We consider 12 crystals that contain bismuth. Their minimum direct gap, formation energy and effective electron mass were computed in VASP at the r2SCAN level and are listed below. Calculations of this kind do not show whether all of these crystals can be made. Some of them exist only on paper.

| crystal | structure | minimum direct gap (eV) | formation energy (eV/atom) | electron mass (mₑ) |
|---|---|---|---|---|
| NaBiSe2 | R-3m | 1.61 | -0.86 | 0.2 |
| Na2BiSbO6 | R3 | 2.26 | -1.58 | 0.5 |
| BiSbSe4 | Cmcm | 0.50 | -0.08 | 1.0 |
| AlCoBi2O6 | R3 | 1.63 | -1.77 | 0.9 |
| TaRuBi | half-Heusler | 1.12 | -0.06 | 0.2 |
| CuBiNF | P3m1 | 0.83 | -0.29 | 0.8 |
| Tl3BiSe3 | R3m | 1.23 | -0.43 | 0.4 |
| Li2BiSbO4 | Pmma | 1.06 | -1.57 | 0.3 |
| Li2BiSbO6 | P4/m | 1.14 | -1.44 | 0.3 |
| ZrPbBi2O6 | Pmm2 | 1.47 | -1.81 | 0.6 |
| LaAl2BiO6 | Fm-3m | 2.70 | -2.97 | 0.3 |
| Al2InBiP2 | Cm | 0.93 | -0.36 | 0.1 |

Among these crystals, the minimum direct gap of LaAl2BiO6 is largest, namely 2.70 eV. That of BiSbSe4 is smallest, namely 0.50 eV. The minimum direct gap and the formation energy tend to move in opposite directions. Where the minimum direct gap is larger, the formation energy is mostly lower. Not every pair follows this. Tl3BiSe3 has a minimum direct gap of 1.23 eV, and Li2BiSbO4 one of 1.06 eV. The formation energy of Tl3BiSe3 is higher, however, at -0.43 eV/atom compared with -1.57 eV/atom. A similar minimum direct gap does not imply a similar formation energy. For TaRuBi the values are 1.12 eV and -0.06 eV/atom. For Li2BiSbO6 they are 1.14 eV and -1.44 eV/atom.